Below are 9 crystals that contain silicon with their effective hole mass, minimum optical phonon frequency, band gap and volume per atom. All values were calculated with LDA using GPAW 26.7.0.

```
crystal     structure  hole mass (mₑ)  min. optical phonon at Γ (cm⁻¹)  band gap (eV)  volume per atom (Å³)
TiSi4C5           R3m             0.8                             93.2          1.094                  10.7
TiSiC2          P-4m2             1.1                            259.2          0.300                  11.4
HfPdSi   half-Heusler             0.5                            206.4          0.759                  17.7
SiGeO4           Cmmm             1.2                            175.6          3.208                   8.5
SiSnC2          P-4m2             0.4                            236.8          1.115                  12.6
TiNiSi   half-Heusler             1.2                            312.3          0.816                  13.6
Si3Ge          Pmn2_1             0.2                             94.0          0.408                  20.3
SiO2           rutile             1.2                            213.3          5.571                   7.8
Si3SnO8          Pmmm             1.3                            133.9          3.433                   8.8
```

Among these, Si3SnO8 has the largest effective hole mass (1.3 mₑ) and Si3Ge has the smallest effective hole mass (0.2 mₑ). The effective hole mass and the volume per atom mostly move in opposite directions, so a larger effective hole mass usually means a smaller volume per atom. TiNiSi and TiSi4C5 go against the trend. With 1.2 mₑ against 0.8 mₑ, TiNiSi has the larger effective hole mass, yet its volume per atom of 13.6 Å³ is larger than the 10.7 Å³ of TiSi4C5. For the 3 crystals that contain oxygen, the mean effective hole mass comes to 1.2 mₑ. The remaining crystals average 0.7 mₑ. As usual with LDA, the calculated band gaps are likely smaller than measured ones.